For 13 crystals that contain oxygen the calculated band gap, mean nearest-neighbour distance and density are given below. The calculations used BEEF-vdW and were run in VASP.

\begin{tabular}{lrrr}
\hline
crystal & band gap (eV) & mean nearest-neighbour distance (Å) & density (g/cm³) \\
\hline
Ca2SiO4 (I4/mmm) & 4.5 & 1.9637 & 3.719 \\
Al2O3 (I4/mmm) & 4.5 & 1.7799 & 2.781 \\
HfO2 (P2\_1/c) & 4.1 & 2.0786 & 9.917 \\
YTaO4 (P2/c) & 4.1 & 1.9904 & 7.280 \\
BaTiO3 (R3m) & 2.6 & 2.0567 & 5.700 \\
ZnGa2O4 (spinel) & 2.4 & 2.0144 & 5.855 \\
TiO2 (rutile) & 1.8 & 1.9662 & 4.105 \\
V2O5 (C2/c) & 1.4 & 1.7052 & 3.995 \\
ZnSnO3 (R3c) & 1.1 & 2.0309 & 6.491 \\
CdHgO2 (Pmmn) & 0.0 & 2.4041 & 9.748 \\
Ca3InO (Pm-3m) & 0.0 & 2.6677 & 3.485 \\
Ti4C3O (R-3m) & 0.0 & 2.1216 & 4.934 \\
Hf4C3O (R-3m) & 0.0 & 2.2695 & 12.713 \\
\hline
\end{tabular}

On the whole, the mean nearest-neighbour distance falls as the band gap rises: where the band gap is larger, the mean nearest-neighbour distance is mostly smaller. Compare HfO2 and V2O5: band gap 4.1 eV and 1.4 eV, mean nearest-neighbour distance 2.0786 Å and 1.7052 Å. Here the crystal with the larger band gap has the larger mean nearest-neighbour distance, against the trend.